This table collects the maximum zone-centre phonon frequency without LO shift, mean nearest-neighbour distance and minimum optical phonon frequency of 11 crystals of space group R-3m. Each value was calculated in SIESTA 5.4.2 with WC.

```
crystal  max. phonon at Γ, no LO shift (cm⁻¹)  mean nearest-neighbour distance (Å)  min. optical phonon at Γ (cm⁻¹)
Sr2N                                    372.0                                 2.58                           107.48
In2BrCl                                 124.2                                 3.17                            45.63
BaGeF6                                  582.2                                 1.95                            50.60
LaCuO2                                  642.6                                 1.96                           114.45
AgBiS2                                  255.7                                 2.75                            79.60
BaPbH6                                 1369.5                                 2.05                          −163.74
ZrTaSi2                                 371.7                                 2.59                           144.05
BaPbBr6                                 168.4                                 2.86                           −43.18
K4CdBi2                                 198.1                                 3.24                            15.93
CaPbF4                                  330.5                                 2.38                            87.90
YTlS2                                   270.6                                 2.84                            57.78
```

The maximum zone-centre phonon frequency without LO shift and the mean nearest-neighbour distance tend to move in opposite directions: where the maximum zone-centre phonon frequency without LO shift is higher, the mean nearest-neighbour distance is mostly smaller. The trend does not hold for BaPbH6 and BaGeF6. Although the maximum zone-centre phonon frequency without LO shift of BaPbH6 is higher, at 1369.5 cm⁻¹ compared with 582.2 cm⁻¹, its mean nearest-neighbour distance is larger: 2.05 Å against 1.95 Å. With 3.24 Å, the mean nearest-neighbour distance of K4CdBi2 is the largest in the table. That of BaGeF6, 1.95 Å, is the smallest.

Imaginary phonon frequencies are listed in the table as negative values. Any such entry indicates that the structure, as given, is not stable.